The table lists minimum direct gap and minimum optical phonon frequency for 8 crystals that contain oxygen, calculated with PBE in the unnamed code.

| crystal | minimum direct gap (eV) | min. optical phonon at Γ (cm⁻¹) |
|---|---|---|
| Si3GeO8 (Cmmm) | 3.6 | 203.5 |
| Sc2Si2O7 (C2/m) | 4.5 | 131.2 |
| Ta2O5 (C2/m) | 3.4 | 100.2 |
| LiInO2 (P6_3/mmc) | 1.9 | -94.1 |
| SrCaSn2O6 (I-42m) | 1.8 | -141.6 |
| ScInO3 (R-3c) | 1.9 | -143.5 |
| KLaTi2O6 (Fm-3m) | 1.8 | -155.7 |
| Ba2NaLaTi4O12 (P4/mmm) | 1.8 | -180.5 |

Where the minimum optical phonon frequency is higher, the minimum direct gap is mostly larger as well. An exception is Si3GeO8: its minimum optical phonon frequency is higher than that of Sc2Si2O7 (203.5 cm⁻¹ against 131.2 cm⁻¹), but its minimum direct gap is smaller (3.6 eV against 4.5 eV).

The table reports imaginary phonon frequencies as negative values. Any such value shows that the structure is not stable in its present form.